Listed below are 11 crystals of space group Pm together with their minimum direct gaps, as calculated with r2SCAN using VASP. Before these calculations, all structures were relaxed with rev-vdW-DF2. The mean atomic mass follows from the chemical formula, so it does not depend on the calculations.

\begin{tabular}{lrr}
\hline
crystal & mean atomic mass (u) & minimum direct gap (eV) \\
\hline
Ge2BiSb3Te8 & 124 & 0.2 \\
Ge2Sn2Se3S & 81 & 1.0 \\
WTeS & 114 & 0.8 \\
CdSnO2 & 66 & 1.8 \\
ZrSn3S8 & 59 & 1.0 \\
GeBiSbTe4 & 131 & 0.3 \\
TiSn3S8 & 55 & 0.7 \\
Ge3SnTe4 & 106 & 0.5 \\
WMoO6 & 47 & 2.6 \\
WMo3O12 & 41 & 2.6 \\
W2Mo2Te7Se & 128 & 0.9 \\
\hline
\end{tabular}

A mean minimum direct gap of 2.3 eV is found for the 3 crystals that contain oxygen, compared with 0.7 eV for the rest. A crystal with a higher mean atomic mass usually has a smaller minimum direct gap, with some exceptions. One counterexample is Ge2Sn2Se3S, whose mean atomic mass of 81 u is higher than that of TiSn3S8 (55 u). Its minimum direct gap of 1.0 eV is nevertheless larger than the 0.7 eV found for TiSn3S8.